**Results table: minimum direct gaps of crystals that contain germanium**

Below are 15 crystals that contain germanium with their minimum direct gaps, as calculated using FLEUR MaX-R8.1 with LDA. Prior to the calculations, each structure was relaxed with PBE. Unlike the other columns, the mean atomic mass is taken from the formula rather than calculated.

```
crystal               mean atomic mass (u)  minimum direct gap (eV)
SrGaGeH (P3m1)                        57.7                     0.18
SiGe (R-3m)                           50.4                     0.24
Ge2TeSe (R-3m)                        88.0                     0.26
SiGe (wurtzite)                       50.4                     0.27
SiGe2 (P3m1)                          57.8                     0.29
ZnGeAsP (I2_12_12_1)                  61.0                     0.37
GePbB12 (P4/mmm)                      29.3                     0.44
SiGe (Pmm2)                           50.4                     0.49
Si5Ge (I-4m2)                         35.5                     0.52
Ge2PbTe3 (P-3m1)                     122.5                     0.56
Si3Ge (P-4m2)                         39.2                     0.58
Si7Ge (P-4m2)                         33.7                     0.60
TiGeO3 (P4mm)                         33.7                     2.63
Si3GeO8 (Cmmm)                        23.7                     3.49
SiGeO4 (I-4)                          27.5                     4.50
```

Crystals with a higher mean atomic mass mostly have a smaller minimum direct gap, though not in every case. One exception: Ge2PbTe3 has the higher mean atomic mass (122.5 u against 50.4 u for SiGe (R-3m)), yet its minimum direct gap (0.56 eV) is larger than that of SiGe (R-3m) (0.24 eV). At the top of the minimum direct gap range sits SiGeO4 with 4.50 eV. At the bottom is SrGaGeH with 0.18 eV.